Calculations with PBEsol, performed in VASP, provide the density of states near the Fermi level, work function, surface energy and mean nearest-neighbour distance of the 20 films that contain molybdenum tabulated below.

```
crystal         crystal structure    film  DOS within 0.2 eV of the Fermi level (states/eV per atom)  work function (eV)  surface energy (J/m²)  mean nearest-neighbour distance (Å)
WMo6(110)                    C2/m   4.3 Å                                                      1.216                4.39                   3.26                               2.4571
Ti2TaMo3(010)                Cmmm   6.9 Å                                                      1.157                4.75                   2.56                               2.6736
NbWMo(11-20)                 P3m1   4.5 Å                                                      1.138                4.49                   3.02                               2.5734
WMo(010)                     Cmme   4.5 Å                                                      1.060                4.55                   3.21                               2.5720
Co3Mo(0001)              P6_3/mmc   6.0 Å                                                      1.053                5.10                   3.01                               2.4414
WMo3(110)                  P4/mmm   6.7 Å                                                      0.983                4.81                   3.31                               2.6518
MoAs(110)                  I4_1md   7.1 Å                                                      0.971                4.38                   1.82                               2.4500
TaWMo3(010)                    Cm   6.7 Å                                                      0.968                4.79                   3.29                               2.6621
FeMo2(11-20)            CdI2 type   8.7 Å                                                      0.932                4.76                   2.86                               2.5756
Ti2Mo2CN(010)                Imm2   4.2 Å                                                      0.800                3.85                   2.17                               2.0356
WMo2(001)                    Fmmm  13.4 Å                                                      0.758                4.62                   3.15                               2.6633
TaMoN(100)                 P4/nmm   6.1 Å                                                      0.684                3.92                   3.41                               2.0840
HfMoN2(11-20)               P-6m2   7.4 Å                                                      0.670                3.98                   1.77                               2.0913
WMoSi4(101)                P4/mmm   5.9 Å                                                      0.642                5.02                   2.54                               2.5277
RuMoN2(11-20)            P6_3/mmc   5.7 Å                                                      0.606                4.43                   1.98                               2.0198
WMo3Si8(010)                 Immm   7.8 Å                                                      0.592                4.50                   2.64                               2.5222
Nb3MoCN2(100)                I4mm  10.9 Å                                                      0.568                3.63                   1.69                               2.0936
Ti2Mo2CN3(100)               Imm2   7.2 Å                                                      0.519                3.78                   2.87                               2.0492
WMoSi2Ge2(110)               C2/m  12.0 Å                                                      0.460                4.98                   2.06                               2.5794
TaMoN2(11-20)                P3m1   4.6 Å                                                      0.401                3.59                   1.46                               1.9857
```

The largest work function in the table belongs to Co3Mo(0001) (5.10 eV), whereas the smallest work function is found for TaMoN2(11-20) (3.59 eV). The data suggest that mean nearest-neighbour distance and work function are linked, in the sense that a larger work function is mostly found together with a larger mean nearest-neighbour distance.

Against this tendency, WMo2(001) has a larger mean nearest-neighbour distance than Co3Mo(0001) (2.6633 Å and 2.4414 Å) but a smaller work function (4.62 eV and 5.10 eV). For the rest of the table the mean work function is 4.70 eV, whereas for the 7 crystals that contain nitrogen it is 3.88 eV.